The table gives the density and band gap calculated for 15 crystals that contain selenium. The calculations were performed with SIESTA at the PW91 level.

```
crystal	structure	density (g/cm³)	band gap (eV)
MgHg4Te2Se3	R3m	6.741	0.00
BaSe	rock salt	4.858	2.37
LiSbSeS	Pm	4.210	0.00
Cd3SeS2	P3m1	4.870	0.74
Zn6Se5S	C2/m	5.938	0.00
Be2HgSeS2	Imm2	5.344	1.24
AlAgSeS	P-4	4.306	1.63
GeSe4C	Cc	3.989	1.09
In2SeN	R-3m	6.997	0.00
MgCd4Te2Se3	R3m	5.039	0.36
Hg6SeS5	P3m1	7.475	0.00
Cd8Se5S3	C2/m	6.396	0.00
Cd2SeS	R-3m	6.278	0.00
BeCd2HgSe4	Pm	5.884	0.50
In2CdSe4	Aem2	5.245	0.69
```

In most cases, the band gap is smaller where the density is higher. This tendency does not hold for Be2HgSeS2 and LiSbSeS. Although Be2HgSeS2 has the higher density of the two (5.344 g/cm³ against 4.210 g/cm³), its band gap, 1.24 eV, is larger than that of LiSbSeS, 0.00 eV.

The 4 crystals that contain mercury have a mean density of 6.361 g/cm³, compared with 5.284 g/cm³ for the others. Although BaSe and Cd3SeS2 have nearly equal values of the density, 4.858 g/cm³ and 4.870 g/cm³, the band gap is 2.37 eV for BaSe and 0.74 eV for Cd3SeS2.